# Values of change in volume per atom, maximum gap near the Fermi level and distance to the site's neighbours for a set of point defects in crystals that contain selenium

Here are 9 point defects in crystals that contain selenium with their change in volume per atom, maximum gap near the Fermi level and distance to the site's neighbours, calculated with PBE+D3(BJ) using VASP.

| crystal | crystal structure | defect | change in volume (%) | max. gap near the Fermi level (eV) | mean distance to neighbours (Å) |
|---|---|---|---|---|---|
| GaInSe2 | P6_3mc | 25% P, −1.5% biaxial strain in the (0001) plane | -3.97 | 0.2 | 2.302 |
| WMoSe4 | P-6m2 | V-doped, +2.4% biaxial strain in the (0001) plane, cell of 24 atoms | -1.05 | 0.7 | 2.492 |
| WSe2 | P6_3/mmc | Cl-doped, +4.5% biaxial strain in the (0001) plane, cell of 24 atoms | -0.44 | 0.4 | 2.514 |
| Mo4SeS7 | Pm | 7.14% As | -0.34 | 0.4 | 2.518 |
| MoSeS | Cm | As-doped, cell of 24 atoms | -0.48 | 0.4 | 2.525 |
| ZrSn2Se5S | P3m1 | Al-doped, cell of 36 atoms | -2.31 | 0.2 | 2.591 |
| Se | P3_121 | 3.7% Br | 0.81 | 0.2 | 2.694 |
| W4TeSe7 | P3m1 | Bi-doped, cell of 36 atoms | 1.15 | 0.4 | 2.875 |
| SbSeI | Pnma | 12.5% Pb | 0.69 | 1.3 | 3.094 |

- Broadly speaking, a crystal with a larger distance to the site's neighbours also has a larger change in volume per atom, but the pattern is not strict.
- Al-doped ZrSn2Se5S doesn't follow this. Its distance to the site's neighbours is larger than that of Cl-doped WSe2 (2.591 Å against 2.514 Å), yet its change in volume per atom, -2.31 %, is smaller than the -0.44 % of Cl-doped WSe2.
- Of all the crystals here, Bi-doped W4TeSe7 has the largest change in volume per atom (1.15 %) and GaInSe2 with 25% P the smallest (-3.97 %).